The table lists the surface energy and mean nearest-neighbour distance of 11 films with (11-20) faces. The values were calculated with EAM in LAMMPS.

```
crystal       crystal structure    film  surface energy (J/m²)  mean nearest-neighbour distance (Å)
FeCo(11-20)                R-3m   3.8 Å                  2.038                                2.442
Ni(11-20)                   hcp   6.2 Å                  2.029                                2.463
Cu(11-20)                   hcp   3.8 Å                  2.172                                2.495
NiAg(11-20)             WC type   6.7 Å                  1.199                                2.543
FePd(11-20)                R-3m   8.2 Å                  1.815                                2.581
CoAg(11-20)                R-3m   9.3 Å                  1.304                                2.582
PdPt(11-20)                R-3m   9.6 Å                  2.207                                2.654
AuPd(11-20)             WC type   8.4 Å                  1.420                                2.689
TiAl(11-20)             WC type   7.1 Å                  1.257                                2.756
Al3Ag(11-20)              P-6m2  10.1 Å                  1.081                                2.772
Al(11-20)                   hcp  21.5 Å                  0.982                                2.804
```

Most crystals with a larger mean nearest-neighbour distance show a lower surface energy. PdPt(11-20) and Ni(11-20) are an exception. PdPt(11-20) has the larger mean nearest-neighbour distance (2.654 Å against 2.463 Å). Yet its surface energy is higher, at 2.207 J/m² against 2.029 J/m².

Averaged over the 3 crystals that contain aluminium, the surface energy is 1.107 J/m². Averaged over the others, it is 1.773 J/m². With a mean nearest-neighbour distance of 2.581 Å, FePd(11-20) is close to CoAg(11-20) at 2.582 Å. Yet the surface energy of FePd(11-20) is 1.815 J/m², against 1.304 J/m² for CoAg(11-20). The surface energy ranges from 0.982 J/m² for Al(11-20) to 2.207 J/m² for PdPt(11-20).